Using Quantum ESPRESSO, I obtained the outward shift of the neighbours and density of states near the Fermi level of 14 point defects in crystals that contain hafnium at the PBEsol level. These calculated values are listed in the table.

```
crystal	crystal structure	defect	mean outward shift of neighbours (Å)	DOS within 0.4 eV of the Fermi level (states/eV per atom)
HfCo2	cubic Laves	Co-on-Hf antisite, cell of 24 atoms	-0.05	1.27
Hf2Cu	I4/mmm	Hf-on-Cu antisite, cell of 27 atoms	0.03	0.80
HfZn2	cubic Laves	Zn-on-Hf antisite, cell of 24 atoms	0.00	0.71
ZrHf5Al2N2	Cm	Hf vacancy (site 2 of 5), cell of 29 atoms	0.11	0.55
HfVN2	P-6m2	V vacancy, +2.4% biaxial strain in the (0001) plane, cell of 35 atoms	0.14	0.43
LiHf2InRh4	R-3m	Rh vacancy (next to 4 Hf, 1 In, 3 Li and 6 Rh), cell of 31 atoms	-0.01	0.39
Hf2Ti2NbN5	Cm	Ti-on-Hf antisite (site 2 of 2), cell of 30 atoms	-0.03	0.38
Zr2HfN3	I4/mmm	N vacancy (next to 1 Hf and 5 Zr), cell of 29 atoms	0.05	0.33
Zr2Hf3N5	C2/m	N vacancy (next to 2 Hf and 4 Zr), cell of 29 atoms	0.05	0.33
Zr2HfTiN4	R3m	Zr-on-Ti antisite, cell of 32 atoms	0.06	0.33
Hf4CN3	Cmmm	N vacancy (site 1 of 2), cell of 31 atoms	0.03	0.26
HfSi2	Cmcm	Hf vacancy, cell of 29 atoms	-0.13	0.23
Hf2Ta3C5	C2/m	Ta vacancy (site 2 of 2), cell of 29 atoms	0.08	0.22
Zr2HfCN2	P3m1	Zr vacancy (next to 6 N), cell of 23 atoms	0.10	0.18
```

The calculated outward shift of the neighbours is smallest for the Hf vacancy in HfSi2, with −0.13 Å, and largest for the V vacancy in HfVN2, with 0.14 Å. Knowing the density of states near the Fermi level of a crystal here gives no clear indication of its outward shift of the neighbours. The 8 crystals that contain nitrogen have a mean outward shift of the neighbours of 0.06 Å, compared with −0.01 Å for the remaining ones.